This table holds minimum direct gap and mean nearest-neighbour distance for 8 crystals that contain carbon, all calculated in VASP 6.6.1 at the vdW-DF-cx level.

```
crystal,structure,minimum direct gap (eV),mean nearest-neighbour distance (Å)
NaZnCO3F,P-6m2,1.999,1.638
HfC,zinc blende,0.203,2.169
GeSiC2,P-4m2,1.854,1.925
HfTiSi2C4,P3m1,1.011,1.952
TiC,zinc blende,0.380,2.035
SnC,zinc blende,0.704,2.186
CO2,P4_2/mnm,6.979,1.176
SiC,zinc blende,4.499,1.892
```

The table shows minimum direct gap falling as mean nearest-neighbour distance rises. Crystals with a larger mean nearest-neighbour distance mostly have a smaller minimum direct gap. An exception: SnC has a larger mean nearest-neighbour distance than HfC (2.186 Å, 2.169 Å), while its minimum direct gap of 0.704 eV is larger than the 0.203 eV of HfC. Of all entries, CO2 shows the largest minimum direct gap (6.979 eV) and HfC the smallest (0.203 eV).